## Crystals of space group Pmn2_1: computed isotopically pure lattice thermal conductivity at 300 K and minimum optical phonon frequency

This memo covers 12 crystals of space group Pmn2_1. For each one the table gives isotopically pure lattice thermal conductivity at 300 K and minimum optical phonon frequency, as calculated with r2SCAN in the unnamed plane-wave code.

\begin{tabular}{lrr}
\hline
crystal & lattice thermal conductivity at 300 K, single isotopes (W/(m K)) & min. optical phonon at Γ (cm⁻¹) \\
\hline
ZnCdO2 & 9.85 & 57.5 \\
GaAlN2 & 146.70 & 163.8 \\
CdZnS2 & 9.97 & 45.1 \\
In2SbAs & 11.44 & 40.3 \\
ZnCdTe2 & 4.86 & 29.3 \\
Ga2SbAs & 21.45 & 56.2 \\
GaAlAs2 & 37.98 & 66.3 \\
Al2SbAs & 41.89 & 66.9 \\
ZnHgSe2 & 1.17 & 18.2 \\
InAlSb2 & 13.30 & 33.0 \\
AlInP2 & 31.39 & 58.7 \\
ZrGeO4 & 10.00 & 114.7 \\
\hline
\end{tabular}

- Of all the crystals listed, GaAlN2 has the highest minimum optical phonon frequency (163.8 cm⁻¹) and ZnHgSe2 the lowest (18.2 cm⁻¹).
- Sorting by minimum optical phonon frequency mostly sorts by isotopically pure lattice thermal conductivity at 300 K as well: crystals with a higher minimum optical phonon frequency generally show a higher isotopically pure lattice thermal conductivity at 300 K.
- ZnCdO2 goes against this: its minimum optical phonon frequency is higher than that of InAlSb2 (57.5 cm⁻¹ against 33.0 cm⁻¹), yet its isotopically pure lattice thermal conductivity at 300 K is lower (9.85 W/(m K) against 13.30 W/(m K)).
- Another exception is ZrGeO4 compared with Ga2SbAs. ZrGeO4 has the higher minimum optical phonon frequency (114.7 cm⁻¹ against 56.2 cm⁻¹), yet its isotopically pure lattice thermal conductivity at 300 K of 10.00 W/(m K) is lower than the 21.45 W/(m K) of Ga2SbAs.